I have now computed elastic constant C33, mean nearest-neighbour distance and bulk modulus for 7 crystals that contain tungsten with PBE, running the unnamed code, and the results are collected in the following table.

| crystal | C33 (GPa) | mean nearest-neighbour distance (Å) | bulk modulus (GPa) |
|---|---|---|---|
| TaW3 (R-3m) | 421 | 2.7783 | 276.39 |
| TaWSe8 (P422) | 137 | 2.6409 | 47.65 |
| NbCrW2P2 (P4mm) | 345 | 2.5307 | 185.17 |
| W2SiC (P4/mmm) | 487 | 2.3571 | 244.40 |
| TaW2MoN4 (P3m1) | 733 | 2.1763 | 354.38 |
| WC (P6_3mc) | 452 | 2.0106 | 253.45 |
| ReWO6 (P4/mmm) | 617 | 1.8903 | 237.91 |

Of the crystals in the table, TaW3 has the largest mean nearest-neighbour distance (2.7783 Å) and ReWO6 the smallest mean nearest-neighbour distance (1.8903 Å). Broadly, a crystal with a larger mean nearest-neighbour distance has a lower elastic constant C33 in these results. The trend does not hold for TaW3 and TaWSe8. Although the mean nearest-neighbour distance of TaW3 is larger (2.7783 Å compared with 2.6409 Å), its elastic constant C33 of 421 GPa is higher than the 137 GPa of TaWSe8.